The table lists the net spin moment per atom and ionisation energy of 9 sheets that contain cobalt. We calculate all values with PBEsol in GPAW.

\begin{tabular}{lrr}
\hline
crystal & net moment per atom (μB) & ionisation energy (eV) \\
\hline
AlCoP2S6 & 0.20 & 4.88 \\
CrCoS2Br2 & 0.49 & 5.61 \\
VCr2CoCl12 & 0.50 & 5.81 \\
CoBr2 & 1.00 & 5.81 \\
ZnCo3Br8 & 0.75 & 5.83 \\
CoF2 & 1.00 & 5.87 \\
Zn3CoBr8 & 0.25 & 6.00 \\
CoNi2Cl6 & 0.78 & 6.19 \\
CrCoCl6 & 0.38 & 6.43 \\
\hline
\end{tabular}

The entries do not reveal a consistent dependence of the ionisation energy on the net spin moment per atom.